Sheets that contain bismuth and their calculated ionisation energy, electron affinity and band gap

For 7 sheets that contain bismuth, the ionisation energy, electron affinity and band gap given below were obtained from PBEsol+D3 calculations performed with GPAW 26.7.0. The structures entering these calculations had been optimized with r2SCAN.

```
crystal       ionisation energy (eV)  electron affinity (eV)  band gap (eV)
Bi2Sb2Te3Se3                    5.18                   4.735           0.44
BiSbSe3                         5.51                   4.908           0.61
Bi2Sb2TeSe5                     5.48                   4.866           0.61
BiSbTe2Se                       5.21                   4.568           0.64
BiSbTe3                         5.03                   4.311           0.72
Bi5SbTe9                        5.32                   4.562           0.76
Bi2Te3                          5.30                   4.322           0.98
```

In general, a larger band gap is accompanied by a smaller electron affinity. An exception is BiSbSe3: its band gap (0.61 eV) is larger than that of Bi2Sb2Te3Se3 (0.44 eV), yet its electron affinity (4.908 eV) is larger than that of Bi2Sb2Te3Se3 (4.735 eV). Those 4 crystals that contain selenium show a mean electron affinity of 4.769 eV, whereas the others show 4.398 eV. The largest electron affinity in the table is that of BiSbSe3, at 4.908 eV, whereas BiSbTe3, at 4.311 eV, has the smallest.